# Table of crystals that contain barium with longitudinal speed of sound, volume per atom and Debye temperature

We tabulate the longitudinal speed of sound, volume per atom and Debye temperature for 18 crystals that contain barium. Every entry was calculated. The method is PBEsol, and the program is the unnamed code.

| crystal | longitudinal speed of sound (km/s) | volume per atom (Å³) | elastic Debye temperature (K) |
|---|---|---|---|
| Ba2TiFeO6 (P4/mmm) | 6.861 | 12.1 | 583.4 |
| Ba3HfTi2O9 (P-3m1) | 6.790 | 13.1 | 557.2 |
| Ba2ZrRuO6 (Fm-3m) | 6.648 | 13.5 | 520.4 |
| Ba2GaSbO6 (P4/mmm) | 6.181 | 13.2 | 513.0 |
| Ba2TaGaO6 (Fm-3m) | 6.039 | 12.9 | 477.2 |
| BaSr5O6 (P-62m) | 5.157 | 17.1 | 365.3 |
| Ba2CaWO6 (I4/m) | 5.170 | 14.5 | 347.6 |
| BaSrO2 (P-6m2) | 4.761 | 18.2 | 321.8 |
| BaAlGe (P-6m2) | 4.487 | 27.5 | 300.3 |
| BaGa3Cu (I4mm) | 4.020 | 20.6 | 274.2 |
| BaO (NiAs type) | 4.256 | 19.9 | 266.2 |
| BaHfZn2 (P4/mmm) | 3.435 | 22.6 | 223.2 |
| Ba3Na3BiP2 (P-6) | 3.576 | 30.3 | 221.3 |
| Ba2CuAgO3 (Cm) | 3.603 | 21.3 | 213.5 |
| Ba2Ag2BiAs (P-6m2) | 3.325 | 29.4 | 205.0 |
| Ba2Ag2BiAs (P-3m1) | 3.319 | 29.4 | 203.9 |
| BaMgGa (P4/nmm) | 3.277 | 29.4 | 201.1 |
| BaLiAgGeSe4 (I-4) | 3.411 | 25.3 | 200.9 |

The volume per atom ranges from 12.1 Å³ to 30.3 Å³. The low end is Ba2TiFeO6. The high end is Ba3Na3BiP2. Crystals with a higher longitudinal speed of sound mostly have a smaller volume per atom. This is a tendency, not a strict rule. BaAlGe and Ba2CuAgO3 go against this tendency. BaAlGe has the higher longitudinal speed of sound, 4.487 km/s against 3.603 km/s. Yet its volume per atom is larger, 27.5 Å³ against 21.3 Å³. Another exception follows from Ba2ZrRuO6 and Ba2TaGaO6. For Ba2ZrRuO6, the longitudinal speed of sound is 6.648 km/s. For Ba2TaGaO6, it is 6.039 km/s. So Ba2ZrRuO6 has the higher longitudinal speed of sound. The volume per atom of Ba2ZrRuO6, however, is larger: 13.5 Å³ against 12.9 Å³. The longitudinal speed of sound hardly differs between Ba3Na3BiP2 and Ba2CuAgO3. It is 3.576 km/s and 3.603 km/s. The volume per atom is clearly different, at 30.3 Å³ and 21.3 Å³. Split the table by whether the crystals contain oxygen. The 10 that do have a mean volume per atom of 15.6 Å³. The rest have 26.8 Å³.